This entry covers 17 point defects in crystals that contain silicon. Their distance to the site's neighbours and change in volume per atom come from SevenNet-l3i5 calculations run in SevenNet 0.13.0.

```
crystal	crystal structure	defect	mean distance to neighbours (Å)	change in volume (%)
Si2GeN4	Imma	S-doped, cell of 28 atoms	2.23	5.1
SrAl2Si2	P-3m1	In-doped, cell of 30 atoms	2.76	2.2
CoNi3Si8	Pmmm	12.5% As	2.59	2.1
SiC	zinc blende	B-doped, cell of 32 atoms	2.00	1.3
SiGe	Pmma	Al-doped, cell of 32 atoms	2.48	1.1
CdCu2SiSe4	I-4	12.5% Mn	2.51	1.0
VSiC2	P3m1	Al-doped, cell of 36 atoms	1.99	0.6
NiRuSi4	Cmmm	Pt-doped, +3% biaxial strain in the (110) plane, cell of 24 atoms	2.53	0.6
HfSiO4	I4_1/amd	N-doped, cell of 36 atoms	1.71	0.6
SiO2	C2	P-doped, cell of 24 atoms	2.21	0.4
ThSiS	I4/mmm	Cl-doped, cell of 30 atoms	2.97	0.2
Si3N4	P6_3/m	O-doped, cell of 28 atoms	1.81	0.2
Si3Ge2C	P3m1	8.33% Ga, +2.25% biaxial strain in the (0001) plane	2.41	-0.4
HfSi2	Fddd	Ta-doped, cell of 36 atoms	2.92	-0.9
Si5Ge4Sn3	P3m1	11.1% Ga	2.49	-1.3
PdPtSiGe	P2_1/m	25% Cu	2.71	-1.6
WMoSi4	C2/m	25% Fe	2.58	-1.6
```

With a distance to the site's neighbours of 2.23 Å, S-doped Si2GeN4 is very close to P-doped SiO2 at 2.21 Å. In change in volume per atom, however, the two are well apart, at 5.1 % and 0.4 %. The change in volume per atom does not follow the distance to the site's neighbours in any clear way here.